Below you'll find longitudinal speed of sound, Poisson's ratio and bulk modulus of 12 crystals that contain germanium, as calculated with PET-MAD-S 1.6 in UPET.

| crystal | longitudinal speed of sound (km/s) | Poisson's ratio | bulk modulus (GPa) |
|---|---|---|---|
| Ge5SnN8 (I-4) | 7.26 | 0.285 | 187.10 |
| Zn2Ge (antifluorite) | 4.01 | 0.342 | 69.14 |
| SiGe6Sn5 (P31m) | 4.25 | 0.254 | 53.67 |
| Zr2Si3GeN8 (R3m) | 8.20 | 0.314 | 220.51 |
| SiGeSn2 (C222) | 3.70 | 0.389 | 64.39 |
| GePb3C2 (P2_1) | 3.53 | 0.277 | 63.98 |
| Cu2HgGeTe4 (Ama2) | 3.22 | 0.351 | 46.85 |
| Ge7Te6Se (R3) | 3.23 | 0.194 | 30.16 |
| SiGe (Cm) | 6.01 | 0.245 | 77.64 |
| Si2GeSn5 (I-42m) | 4.07 | 0.286 | 50.44 |
| Mg4SiGe (P4/mmm) | 6.87 | 0.176 | 57.79 |
| TiCu4GeS6 (Cm) | 5.11 | 0.361 | 79.13 |

- Of all entries, Zr2Si3GeN8 shows the highest bulk modulus, 220.51 GPa, and Ge7Te6Se the lowest, 30.16 GPa.
- Mostly, the crystals with a higher longitudinal speed of sound also show a higher bulk modulus.
- An exception shows up with SiGe6Sn5, whose longitudinal speed of sound of 4.25 km/s is higher than that of SiGeSn2 (3.70 km/s). Its bulk modulus, 53.67 GPa, is nonetheless lower than the 64.39 GPa of SiGeSn2.